## Crystals that contain potassium: density and mean nearest-neighbour distance

The rows hold 9 crystals that contain potassium. Their density and mean nearest-neighbour distance are calculated values, obtained with MACE-MPA-0 in MACE. The mean atomic mass was not computed. It is read off the chemical formula.

| crystal | structure | density (g/cm³) | mean atomic mass (u) | mean nearest-neighbour distance (Å) |
|---|---|---|---|---|
| KLaTe2 | R-3m | 4.49 | 108.30 | 3.34 |
| KMgSb | P6_3mc | 2.51 | 61.72 | 3.06 |
| K5AgS3 | P-62m | 2.23 | 44.39 | 2.89 |
| KBa4Sb3O | I4/mcm | 4.91 | 107.74 | 2.88 |
| RbKSeBr6 | P4_2/mmc | 3.58 | 75.88 | 2.88 |
| KNbAg2S4 | I-42m | 3.72 | 59.50 | 2.49 |
| RbKNb2O6 | P4/mmm | 4.97 | 40.64 | 2.21 |
| KLaHfSnO6 | P4mm | 6.83 | 57.12 | 2.21 |
| KTaO3 | R-3 | 5.62 | 53.61 | 2.09 |

The mean nearest-neighbour distance ranges from 2.09 Å for KTaO3 to 3.34 Å for KLaTe2. Sort the rows by mean nearest-neighbour distance, and the density mostly falls. KLaTe2 and K5AgS3 go against this. KLaTe2 has the larger mean nearest-neighbour distance (3.34 Å against 2.89 Å) but the higher density (4.49 g/cm³ against 2.23 g/cm³). The mean nearest-neighbour distance of K5AgS3 is 2.89 Å, that of KBa4Sb3O is 2.88 Å, nearly the same. The density is 2.23 g/cm³ for K5AgS3 but 4.91 g/cm³ for KBa4Sb3O.